## Surface energy, band gap and mean nearest-neighbour distance across films with (11-20) faces that contain phosphorus

Here we have 6 films with (11-20) faces that contain phosphorus, and for each one the surface energy, band gap and mean nearest-neighbour distance were calculated with r2SCAN+rVV10, using the unnamed plane-wave code.

| crystal | crystal structure | film | surface energy (J/m²) | band gap (eV) | mean nearest-neighbour distance (Å) |
|---|---|---|---|---|---|
| SrCaCu2P2(11-20) | P-3m1 | 4.0 Å | 1.2 | 1.0 | 2.42 |
| Al5As3P2(11-20) | R3m | 8.0 Å | 1.0 | 1.6 | 2.38 |
| Al4SbAsP2(11-20) | R3m | 4.0 Å | 0.7 | 2.3 | 2.35 |
| Ta2BP(11-20) | R-3m | 8.3 Å | 2.9 | 0.0 | 2.28 |
| Al3GaP2N2(11-20) | P3m1 | 3.5 Å | 0.6 | 3.0 | 1.97 |
| Al2PN(11-20) | P3m1 | 5.2 Å | 0.9 | 1.8 | 1.96 |

Of all the crystals here, the band gap is largest for Al3GaP2N2(11-20) (3.0 eV) and smallest for Ta2BP(11-20) (0.0 eV). Whatever crystal ranks first by surface energy ranks last by band gap, and so on all the way down the table.